For 9 germanium-doped crystals, the density of states near the Fermi level and substitution energy shown below come from calculations with r2SCAN, run in GPAW.

```
crystal      crystal structure                      defect  DOS within 0.4 eV of the Fermi level (states/eV per atom)  substitution energy (eV)
PdSi                     P2_13  Ge-doped, cell of 32 atoms                                                       0.35                     -0.02
Bi2SbSe3                 P-3m1  Ge-doped, cell of 24 atoms                                                       0.52                      0.02
SrPd2As2                I4/mmm  Ge-doped, cell of 25 atoms                                                       0.43                      0.12
NiPt4Mo2Si5                 Pm  Ge-doped, cell of 24 atoms                                                       0.43                      0.42
MoSiAs                  P4/nmm  Ge-doped, cell of 24 atoms                                                       0.50                      0.52
MoSi2                   I4/mmm  Ge-doped, cell of 27 atoms                                                       0.10                      0.64
CoNiSi4                   R-3m  Ge-doped, cell of 24 atoms                                                       0.18                      0.73
Ga2InBi2Sb                P3m1  Ge-doped, cell of 24 atoms                                                       0.13                      0.85
HfC                  rock salt  Ge-doped, cell of 32 atoms                                                       0.13                      3.45
```

By and large, the higher the substitution energy, the lower the density of states near the Fermi level. The tendency has exceptions, among them Ge-doped MoSiAs and Ge-doped PdSi. Although the substitution energy of Ge-doped MoSiAs is higher, at 0.52 eV against -0.02 eV, its density of states near the Fermi level is higher: 0.50 states/eV per atom against 0.35 states/eV per atom.

Each defect is neutral, and its energy assumes that atoms are exchanged with the pure elements.